### Calculated Fermi velocity, lattice parameter c and density of crystals of the NiAs type

Listed below are 9 crystals of the NiAs type together with their Fermi velocity, lattice parameter c and density, as calculated with optB88-vdW in VASP. Unlike the other columns, the mean atomic mass is not calculated but read off from the formula.

| crystal | mean Fermi velocity (×10⁵ m/s) | mean atomic mass (u) | c (Å) | density (g/cm³) |
|---|---|---|---|---|
| SiGe | 11.56 | 50.4 | 5.978 | 4.48 |
| PtSn | 9.01 | 156.9 | 5.530 | 12.47 |
| InAs | 7.35 | 94.9 | 6.919 | 6.49 |
| NiTe | 4.73 | 93.1 | 5.330 | 8.23 |
| PdSb | 8.14 | 114.1 | 5.706 | 8.92 |
| MnAs | 3.51 | 64.9 | 5.498 | 6.83 |
| NiS | 3.27 | 45.4 | 5.227 | 5.58 |
| NiSb | 6.29 | 90.2 | 5.191 | 8.44 |
| NiBi | 6.10 | 133.8 | 5.272 | 11.17 |

In this set, no crystal exceeds PtSn in density (12.47 g/cm³), and none falls below SiGe (4.48 g/cm³). The density and the mean atomic mass broadly go together: where the density is higher, the mean atomic mass is usually higher as well. One exception is NiSb: its density of 8.44 g/cm³ is higher than that of InAs (6.49 g/cm³), but its mean atomic mass, 90.2 u, is lower than the 94.9 u of InAs. The atoms of InAs are heavier than those of NiSb, yet InAs is the less dense crystal. This is because each atom of InAs occupies 24.3 Å³, while in NiSb it occupies 17.8 Å³.